The table that follows gathers 6 crystals of space group Pmm2 that contain tin together with their lattice parameter b, formation energy, degree of spin polarisation near the Fermi level and lattice parameter a. The values are not measured but calculated, with PBEsol as implemented in the unnamed code.

```
crystal,b (Å),formation energy (eV/atom),degree of spin polarisation (%),a (Å)
Co3Ni3Sn2,5.25,-0.053,61,4.1936
In2Co3Pd3Sn2,5.27,-0.118,35,4.2675
Co5CuSn2,5.30,0.067,65,4.2020
VSn2SbO6,5.63,-1.437,72,3.8344
CoAu2Pd3Sn2,5.67,-0.209,38,4.5623
InCuSn2O6,7.92,-1.193,72,3.4290
```

Looking down the table, I see that the crystals with a larger lattice parameter a mostly show a lower degree of spin polarisation near the Fermi level. I note an exception in Co5CuSn2 and Co3Ni3Sn2. Although Co5CuSn2 has a larger lattice parameter a (4.2020 Å) than Co3Ni3Sn2 (4.1936 Å), its degree of spin polarisation near the Fermi level of 65 % is higher than the 61 % found for Co3Ni3Sn2. Whether all of these crystals can be synthesised is not something these calculations reveal, and some of them exist only on paper.